This section collects band gap and net spin moment per atom for 7 crystals that contain vanadium. The values are results of HSE03 calculations carried out with VASP. Before these calculations, all structures were relaxed with r2SCAN. The mean atomic mass requires no calculation of the crystal. It is obtained from the formula alone.

| crystal | structure | band gap (eV) | net moment per atom (μB) | mean atomic mass (u) |
|---|---|---|---|---|
| LiVPO5 | Aem2 | 3.213 | 0.12 | 21 |
| LiVPO5 | Pnma | 2.565 | 0.12 | 21 |
| LiVPO5 | C2/m | 2.631 | 0.12 | 21 |
| VO2 | P4_2/mnm | 0.000 | 0.33 | 28 |
| VCrO3 | R3c | 2.267 | 1.00 | 30 |
| HfVO4 | R-3m | 0.000 | 0.17 | 49 |
| VCuBr2F | P2/m | 1.858 | 0.60 | 59 |

- There is a general tendency for the mean atomic mass to be higher in crystals whose net spin moment per atom is larger.
- Not every pair follows the rule. For VO2 the net spin moment per atom is 0.33 μB and for HfVO4 it is 0.17 μB, yet the mean atomic mass of VO2 (28 u) is lower than that of HfVO4 (49 u).
- Averaged over the 3 crystals that contain phosphorus, the net spin moment per atom is 0.12 μB. For the remaining crystals the average is 0.53 μB.